## Work function, density of states near the Fermi level, mean nearest-neighbour distance and surface energy of films with (001) faces that contain iridium

The table lists work function, density of states near the Fermi level, mean nearest-neighbour distance and surface energy for 6 films with (001) faces that contain iridium. All values were calculated with PBEsol in GPAW.

| crystal | crystal structure | film | work function (eV) | DOS within 0.2 eV of the Fermi level (states/eV per atom) | mean nearest-neighbour distance (Å) | surface energy (J/m²) |
|---|---|---|---|---|---|---|
| NiIrGe(001) | P4/nmm | 18.3 Å | 5.0 | 0.9 | 2.422 | 1.820 |
| IrO2(001) | rutile | 4.7 Å | 4.8 | 1.1 | 1.895 | 2.935 |
| Ba2IrO4(001) | I4/mmm | 19.8 Å | 2.0 | 0.5 | 2.207 | 0.448 |
| Ir(001) | fcc | 3.8 Å | 5.8 | 1.8 | 2.577 | 3.294 |
| IrW(001) | Pmma | 14.4 Å | 5.2 | 0.8 | 2.696 | 2.862 |
| IrSi(001) | Pnma | 12.5 Å | 4.8 | 0.5 | 2.394 | 2.488 |

- Mostly, the surface energy is higher in crystals whose density of states near the Fermi level is higher.
- Against the trend, NiIrGe(001) has a higher density of states near the Fermi level than IrW(001), 0.9 states/eV per atom against 0.8 states/eV per atom, and a surface energy that is lower, 1.820 J/m² against 2.862 J/m².
- Ir(001) has the highest surface energy in the table, 3.294 J/m². Ba2IrO4(001) has the lowest, 0.448 J/m².